This table covers 9 films that contain zinc. For each crystal it gives ionisation energy, band gap and electron affinity, as calculated with HSE06@PBE in GPAW 26.7.0. The structures used here come from an earlier relaxation with PBE.

```
crystal           crystal structure    film  ionisation energy (eV)  band gap (eV)  electron affinity (eV)
ZnO(10-10)                 wurtzite  11.4 Å                    7.35            2.5                    4.84
MgZnCdO3(11-20)                P3m1   9.4 Å                    6.40            2.2                    4.22
ZnHgS2(11-20)                   R3m   6.0 Å                    6.59            2.4                    4.15
ZnSe2(110)                     Pa-3   9.0 Å                    5.80            1.7                    4.07
Zn2CdS3(100)                  I-4m2   5.9 Å                    6.62            3.0                    3.63
ZnSiN2(010)                  Pna2_1   6.3 Å                    7.06            3.7                    3.39
Zn2CdSe2S(010)                   Cm   4.1 Å                    6.60            3.2                    3.37
MgZn2SeS2(11-20)               P3m1   5.9 Å                    6.76            3.5                    3.28
ZnCdTe2(11-20)                 P3m1   4.5 Å                    6.12            3.1                    3.00
```

Where the electron affinity is larger, the band gap is usually smaller. Compare ZnO(10-10) with ZnSe2(110). The electron affinity of ZnO(10-10) is larger: 4.84 eV against 4.07 eV. The band gap of ZnO(10-10) is larger: 2.5 eV against 1.7 eV. ZnSiN2(010) and ZnCdTe2(11-20) form another exception. ZnSiN2(010) has the larger electron affinity of the two, at 3.39 eV against 3.00 eV. Its band gap, however, is larger than that of ZnCdTe2(11-20), at 3.7 eV against 3.1 eV.